# A table of band gap, mean nearest-neighbour distance and density for crystals that contain gallium

For 6 crystals that contain gallium, the band gap, mean nearest-neighbour distance and density given below were calculated with PBEsol+SOC in VASP.

```
crystal     structure  band gap (eV)  mean nearest-neighbour distance (Å)  density (g/cm³)
AlGa3P4         P-43m          1.448                               2.3575             3.70
Ga3AlAs4        P-43m          0.643                               2.4537             4.89
GaAs      zinc blende          0.324                               2.4507             5.30
GaTe        rock salt          0.000                               2.9048             6.68
LiGa2Ru       Heusler          0.000                               2.5926             7.66
GaPd        CsCl type          0.000                               2.6543            10.16
```

Crystals with a higher density tend to have a smaller band gap.